**Results for crystals that contain calcium: elastic constant C33, Poisson's ratio and elastic constant C44**

Below, the elastic constant C33, Poisson's ratio and elastic constant C44 are listed for 13 crystals that contain calcium. These values were obtained from calculations with rigid-ion Morse in LAMMPS 22 Jul 2025.

| crystal | structure | C33 (GPa) | Poisson's ratio | C44 (GPa) |
|---|---|---|---|---|
| BaCaZr2O6 | P4/mmm | 400.61 | 0.273 | 65.7 |
| BaCaSn2O6 | P4/mmm | 286.42 | 0.259 | 82.6 |
| Sr2CaTi2O7 | I4mm | 225.23 | 0.288 | 65.2 |
| BaCaTiO4 | I4mm | 173.88 | 0.317 | 26.3 |
| CaSc2ZrO6 | R3 | 238.00 | 0.303 | 88.6 |
| SrCaSn2O6 | P4/mmm | 300.24 | 0.254 | 83.1 |
| Ca4ZnO5 | I4/mmm | 273.63 | 0.265 | 51.3 |
| Ca2MgO3 | P-3m1 | 222.98 | 0.290 | 86.5 |
| CaZn2O3 | I-4m2 | 135.16 | 0.461 | 1.9 |
| Ca2ZnO3 | P-3m1 | 232.85 | 0.318 | 82.3 |
| SrCaZr2O6 | P4/mmm | 415.47 | 0.272 | 65.5 |
| SrCaGe2O6 | P4/mmm | 302.97 | 0.268 | 154.7 |
| Ba4CaSn5O15 | P4/mmm | 273.86 | 0.255 | 90.3 |

Of all crystals listed, CaZn2O3 has the highest Poisson's ratio, at 0.461, and SrCaSn2O6 the lowest, at 0.254. The elastic constant C33 and the Poisson's ratio broadly run in opposite directions: the crystals with a higher elastic constant C33 mostly have a lower Poisson's ratio. An exception is seen with BaCaZr2O6 and Ba4CaSn5O15: BaCaZr2O6 has the higher elastic constant C33 (400.61 GPa against 273.86 GPa), yet its Poisson's ratio (0.273) is higher than that of Ba4CaSn5O15 (0.255).